## Results for films with (010) faces: surface energy, electron affinity, ionisation energy and minimum direct gap

The table below lists the surface energy, electron affinity, ionisation energy and minimum direct gap of 19 films with (010) faces. I calculated all values with PBE in Quantum ESPRESSO 7.5.

```
crystal          crystal structure    film  surface energy (J/m²)  electron affinity (eV)  ionisation energy (eV)  minimum direct gap (eV)
NaLiCl2O8(010)                Amm2   3.4 Å                  0.128                   2.092                    7.40                     5.31
AlH3(010)                     Pnnm  11.1 Å                  0.446                   3.391                    6.23                     2.88
AlAgTeSe(010)                   Cc   4.4 Å                  0.204                   3.290                    5.93                     2.66
NbBiO4(010)                   P2/c  17.2 Å                  0.375                   4.471                    6.90                     2.43
SiGeN2O(010)                    Cc  11.4 Å                  1.731                   4.241                    6.60                     2.39
ZnCd2Te2S(010)                  Cm   4.4 Å                  0.178                   3.463                    5.59                     2.13
ScAl2InO6(010)              P2_1/c  10.3 Å                  0.767                   4.335                    6.07                     1.73
MgSiAs2(010)                Pna2_1   8.4 Å                  0.494                   4.018                    5.32                     1.40
Al2GaInN4(010)                  Cm   8.1 Å                  1.648                   4.047                    5.43                     1.39
TaTlS3(010)                   Pnma   5.3 Å                  0.288                   4.885                    6.21                     1.33
Ga4As3P(010)                    Cm   8.0 Å                  0.580                   3.924                    5.05                     1.32
Sb2Te2S(010)                  C2/m   8.3 Å                  0.143                   3.949                    4.99                     1.16
AlGa3InAs5(010)                 Cm   8.3 Å                  0.545                   3.900                    5.03                     1.13
GaCuSeS(010)                    Cc  11.7 Å                  0.339                   4.224                    5.20                     0.98
HfTiSe4(010)                P2_1/m   7.7 Å                  0.370                   5.163                    5.95                     0.89
Cd3Te2Se(010)                 Imm2  20.6 Å                  0.194                   4.448                    5.31                     0.86
GaIn3Sb4(010)                   Cm  11.5 Å                  0.357                   4.038                    4.53                     0.49
AlInCu2O4(010)                C2/m   6.2 Å                  0.735                   4.324                    4.75                     0.43
Ba3Cd2As4(010)                C2/m   4.7 Å                  0.573                   2.461                    2.83                     0.37
```

I looked for a connection between the electron affinity and the surface energy but see none that is clear. The mean surface energy is 0.180 J/m² among the 4 crystals that contain tellurium and 0.625 J/m² among the others. In this table SiGeN2O(010) has the highest surface energy, 1.731 J/m², and NaLiCl2O8(010) the lowest, 0.128 J/m². The electron affinity is nearly the same for MgSiAs2(010) and Al2GaInN4(010) (4.018 eV and 4.047 eV), yet their surface energies differ clearly: 0.494 J/m² and 1.648 J/m².